The table lists the density of states near the Fermi level and substitution energy of 10 point defects in crystals that contain bismuth. All values were calculated with r2SCAN in VASP 6.6.1.

```
crystal     crystal structure                      defect  DOS within 0.4 eV of the Fermi level (states/eV per atom)  substitution energy (eV)
CaCdBiF                P4/nmm  Te-doped, cell of 32 atoms                                                      0.108                    −0.270
Ga2InBi2Sb               P3m1  Si-doped, cell of 24 atoms                                                      0.136                     1.196
TaBiSN2                 P-6m2  Pb-doped, cell of 30 atoms                                                      0.168                    −0.048
BiAsSe                   Pnma  Te-doped, cell of 24 atoms                                                      0.191                     0.164
La2BiO2                I4/mmm  Pb-doped, cell of 25 atoms                                                      0.200                     0.700
Ag4SnBi                 F-43m  In-doped, cell of 24 atoms                                                      0.315                    −0.230
Sc2BiP               P6_3/mmc  Sb-doped, cell of 32 atoms                                                      0.401                    −0.544
Rh2Bi            antifluorite  Pb-doped, cell of 24 atoms                                                      0.530                     0.462
Nb6BiSb                  Pm-3  Sn-doped, cell of 32 atoms                                                      0.725                     0.455
Th5Bi3               P6_3/mcm  La-doped, cell of 32 atoms                                                      1.118                    −0.490
```

For these crystals, the substitution energy does not follow the density of states near the Fermi level in any clear way.

The defect energies are for neutral defects. Atoms are exchanged with the pure elements.